Crystals of three elements and their density of states near the Fermi level, Fermi velocity and mean nearest-neighbour distance

The table lists the density of states near the Fermi level, Fermi velocity and mean nearest-neighbour distance of 9 crystals of three elements, calculated with optB88-vdW in CP2K. Unlike the other columns, the mean atomic mass was not calculated but taken from the formula.

| crystal | structure | mean atomic mass (u) | DOS within 0.2 eV of the Fermi level (states/eV per atom) | mean Fermi velocity (×10⁵ m/s) | mean nearest-neighbour distance (Å) |
|---|---|---|---|---|---|
| TaNbC2 | R-3m | 74.47 | 0.34 | 7.21 | 2.2296 |
| HfTaN2 | P-3m1 | 96.86 | 0.42 | 4.73 | 2.2515 |
| HfMoP2 | P-3m1 | 84.10 | 0.44 | 3.62 | 2.5350 |
| AlWC2 | P3m1 | 58.71 | 0.45 | 3.06 | 1.9842 |
| CaLa2Hf | P-3m1 | 124.10 | 1.25 | 2.65 | 3.4416 |
| CaLa2Zr | P-3m1 | 102.28 | 1.24 | 2.60 | 3.4507 |
| AlGaCo2 | P4/mmm | 53.64 | 0.54 | 2.49 | 2.4804 |
| CaLa2Ti | P-3m1 | 91.44 | 1.50 | 2.20 | 3.3385 |
| NiCuRu | Imm2 | 74.44 | 1.57 | 1.98 | 2.5714 |

Of all crystals listed, TaNbC2 has the highest Fermi velocity (7.21 ×10⁵ m/s), while NiCuRu has the lowest Fermi velocity (1.98 ×10⁵ m/s). The Fermi velocity mostly decreases as the density of states near the Fermi level increases, so a higher density of states near the Fermi level usually means a lower Fermi velocity.

A departure from this pattern appears for CaLa2Hf and AlGaCo2. The density of states near the Fermi level is higher for CaLa2Hf (1.25 states/eV per atom) than for AlGaCo2 (0.54 states/eV per atom), yet the Fermi velocity is higher for CaLa2Hf (2.65 ×10⁵ m/s) than for AlGaCo2 (2.49 ×10⁵ m/s). The series CaLa2Ti 2.20 ×10⁵ m/s, CaLa2Zr 2.60 ×10⁵ m/s, CaLa2Hf 2.65 ×10⁵ m/s replaces one element by the next one down its group. The Fermi velocity rises with each replacement.